This table covers mean nearest-neighbour distance, surface energy and density of states near the Fermi level for 9 films that contain molybdenum. The numbers come from calculations. They were run in VASP with r2SCAN.

```
crystal         crystal structure    film  mean nearest-neighbour distance (Å)  surface energy (J/m²)  DOS within 0.2 eV of the Fermi level (states/eV per atom)
Al5Mo(10-10)               P6_322   8.5 Å                                 2.66                   2.09                                                       0.47
W5Mo(100)                    C2/m   9.5 Å                                 2.65                   4.35                                                       0.85
TaMo2(100)                   Fmmm   6.3 Å                                 2.59                   3.55                                                       1.23
TiMoSi2(100)               Pmn2_1   3.9 Å                                 2.50                   2.05                                                       0.73
ReMoTe2S2(110)               Imm2   5.0 Å                                 2.47                   0.51                                                       0.36
MoAsP(010)                 Cmc2_1   5.7 Å                                 2.40                   1.04                                                       0.63
MoP2(010)                  Cmc2_1  22.3 Å                                 2.26                   1.38                                                       0.20
MoO2(001)                P4_2/mnm   6.7 Å                                 1.92                   1.57                                                       0.20
MoSiC2(11-20)                 R3m   7.7 Å                                 1.88                   1.97                                                       0.43
```

W5Mo(100) has the highest surface energy in the table, at 4.35 J/m². ReMoTe2S2(110) has the lowest, at 0.51 J/m². A higher density of states near the Fermi level mostly goes with a higher surface energy. The link is not strict. Not every pair fits. MoAsP(010) has the higher density of states near the Fermi level, 0.63 states/eV per atom compared with 0.20 states/eV per atom for MoO2(001). Its surface energy, 1.04 J/m², is lower than the 1.57 J/m² of MoO2(001).